Density, formation energy and volume per atom for a set of crystals of three elements

For 9 crystals of three elements, the density, formation energy and volume per atom were calculated with PBEsol, using VASP. The values are collected below. The mean atomic mass needs no calculation of the crystal. It is fixed by the chemical formula.

```
crystal                    density (g/cm³)  formation energy (eV/atom)  volume per atom (Å³)  mean atomic mass (u)
CuAu2Sn3 (P-3m1)                    10.683                      -0.180                21.078                   136
Ta2Ru9W (P4/mmm)                    14.198                      -0.131                14.185                   121
Rh2SbSe8 (P-1)                       6.884                      -0.281                21.038                    87
In7As3P4 (Cm)                        5.145                      -0.195                26.566                    82
RbOs2S6 (Fd-3m)                      5.171                      -0.114                23.486                    73
PbTiO3 (I4/mcm)                      8.351                      -2.402                12.053                    61
HfNb3S8 (Cmmm)                       4.860                      -1.060                20.319                    59
Na2NiO2 (Cmc2_1)                     3.872                      -1.236                11.721                    27
MgMnO3 (cubic perovskite)            4.282                      -1.789                 9.869                    25
```

In most cases a crystal whose formation energy is higher than another's also has a volume per atom that is larger. Compare Ta2Ru9W and Rh2SbSe8: the formation energy is -0.131 eV/atom for Ta2Ru9W and -0.281 eV/atom for Rh2SbSe8, while the volume per atom is 14.185 Å³ and 21.038 Å³. So here the higher formation energy goes with the smaller volume per atom.